Results for crystals of space group I4/mmm: formation energy and mean nearest-neighbour distance

For 11 crystals of space group I4/mmm, the formation energy and mean nearest-neighbour distance were calculated with PBEsol in the unnamed code. The results follow.

```
crystal     formation energy (eV/atom)  mean nearest-neighbour distance (Å)
HgPb2H6                           0.43                                2.095
Pb8Te4SeS3                       -0.39                                3.093
AlGa2C2                           0.79                                2.048
Bi2TeO2                          -0.95                                2.548
Y7ScIn4N12                       -1.15                                2.360
Cd4Bi2O                          -0.13                                2.502
Al2NiPt                          -0.81                                2.526
AlCd2Cu5                         -0.06                                2.547
La2PO2                           -2.61                                2.549
Sr2MnO4                          -2.55                                2.065
Al8Co                            -0.08                                2.662
```

The largest mean nearest-neighbour distance in the table belongs to Pb8Te4SeS3 (3.093 Å), the smallest to AlGa2C2 (2.048 Å). The data give no clear trend of formation energy with mean nearest-neighbour distance. Bi2TeO2 and La2PO2 have nearly the same mean nearest-neighbour distance, 2.548 Å and 2.549 Å, but clearly different formation energies, -0.95 eV/atom and -2.61 eV/atom.